The table below gives calculated values of the band gap, mean nearest-neighbour distance and density of states near the Fermi level for 8 crystals of space group R-3m that contain nitrogen. All calculations used PBE as implemented in GPAW. As is usual for PBE, the calculated band gaps tend to be smaller than those measured.

| crystal | band gap (eV) | mean nearest-neighbour distance (Å) | DOS within 0.2 eV of the Fermi level (states/eV per atom) |
|---|---|---|---|
| Ti2CN | 0.00 | 2.144 | 0.3 |
| ZrMoN2 | 0.00 | 2.224 | 0.5 |
| ZrTiN2 | 0.00 | 2.192 | 0.4 |
| Zr2PN | 0.00 | 2.403 | 0.3 |
| TiMoN2 | 0.00 | 2.123 | 0.6 |
| In2SN | 0.00 | 2.523 | 0.2 |
| In2SeN | 0.00 | 2.570 | 0.2 |
| NbMoN2 | 0.00 | 2.185 | 0.7 |

At 2.570 Å, the mean nearest-neighbour distance of In2SeN is the largest in the table. That of TiMoN2, 2.123 Å, is the smallest. With few exceptions, the mean nearest-neighbour distance is smaller where the density of states near the Fermi level is higher. For ZrMoN2 and Ti2CN, the trend does not hold: the density of states near the Fermi level is 0.5 states/eV per atom for ZrMoN2 and 0.3 states/eV per atom for Ti2CN, whereas the mean nearest-neighbour distance is 2.224 Å and 2.144 Å, respectively, so the mean nearest-neighbour distance of ZrMoN2 is larger.